Calculated band gap, mean nearest-neighbour distance and bulk modulus of crystals of space group Immm that contain tin

We list 7 crystals of space group Immm that contain tin in the table below. Each row shows the band gap, mean nearest-neighbour distance and bulk modulus of one crystal. These values were computed with PBE in VASP.

```
crystal    band gap (eV)  mean nearest-neighbour distance (Å)  bulk modulus (GPa)
ZrSi2SnO8          2.194                               1.8593                 226
Si2GeSnO8          2.132                               1.8418                 226
SiGeSn2O8          1.124                               1.8805                 203
TiSiSn2O8          1.676                               1.8932                 200
Hf2GeSnO8          1.865                               1.9955                 196
HfGeSn2O8          1.247                               1.9958                 183
Mg6SiSn2           0.000                               2.8139                  45
```

In most cases, the crystal with the higher bulk modulus has the smaller mean nearest-neighbour distance. Among these crystals, the mean nearest-neighbour distance is largest for Mg6SiSn2 (2.8139 Å). It is smallest for Si2GeSnO8 (1.8418 Å).

These results say nothing about whether each crystal can be made. Some are known only from calculations.